## Table of density of states near the Fermi level and work function for films with (110) faces

We calculated the density of states near the Fermi level and work function of 10 films with (110) faces. The method was WC, and the program was GPAW 26.7.0. The atomic positions and cells had been relaxed with PBE before these runs.

| crystal | crystal structure | film | DOS within 0.2 eV of the Fermi level (states/eV per atom) | work function (eV) |
|---|---|---|---|---|
| Zr2CuOs(110) | P4/mmm | 9.2 Å | 0.78 | 4.013 |
| HfPtBi(110) | I4mm | 7.2 Å | 0.74 | 4.031 |
| GaCo(110) | CsCl type | 12.2 Å | 0.60 | 4.944 |
| Ta2W3(110) | – | 11 Å, Ta at the surface | 0.59 | 4.928 |
| MoSiGe(110) | I4mm | 9.3 Å | 0.59 | 4.327 |
| CoSi2(110) | fluorite | 9.5 Å | 0.58 | 4.956 |
| Al2CoRh(110) | P4/mmm | 8.3 Å | 0.53 | 4.925 |
| Ga4Ni3(110) | C2/m | 10.9 Å | 0.51 | 4.354 |
| ZrHfN2(110) | P4/mmm | 11.4 Å | 0.32 | 2.378 |
| ZnAu(110) | CsCl type | 9.0 Å | 0.23 | 4.808 |

In this table, the work function and the density of states near the Fermi level show no clear relation.